This brief covers 14 crystals of two elements. Their elastic constant C44 and bulk modulus were calculated with PET-OMAD-S, run in UPET.

| crystal | C44 (GPa) | bulk modulus (GPa) |
|---|---|---|
| VIr3 (Cu3Au type) | 264.9 | 323 |
| CuIr3 (P-6m2) | 109.7 | 305 |
| ScN (rock salt) | 164.2 | 192 |
| Ga4Ag3 (I4/mmm) | 3.4 | 74 |
| TlHg (CsCl type) | 7.3 | 32 |
| Zr3Hg (Pm-3n) | 42.7 | 109 |
| HfAl3 (I4/mmm) | 86.6 | 104 |
| ScPd (CsCl type) | 47.3 | 113 |
| AgI (rock salt) | 8.9 | 43 |
| CuMo3 (Cu3Au type) | 119.0 | 232 |
| BeCu (CsCl type) | 123.4 | 137 |
| PdS (P4_2/mmc) | 13.6 | 105 |
| HgSe (wurtzite) | 11.1 | 49 |
| Ta3Au (Pm-3n) | 44.9 | 195 |

Of all the entries, VIr3 has the highest bulk modulus, at 323 GPa. The lowest bulk modulus, 32 GPa, is found for TlHg. Where the elastic constant C44 is higher, the bulk modulus is mostly higher too. ScN and CuIr3 run against this: ScN has the higher elastic constant C44 (164.2 GPa against 109.7 GPa), yet its bulk modulus is lower, 192 GPa against 305 GPa. The mean bulk modulus is 225 GPa over the 3 crystals that contain copper and 122 GPa over the remainder.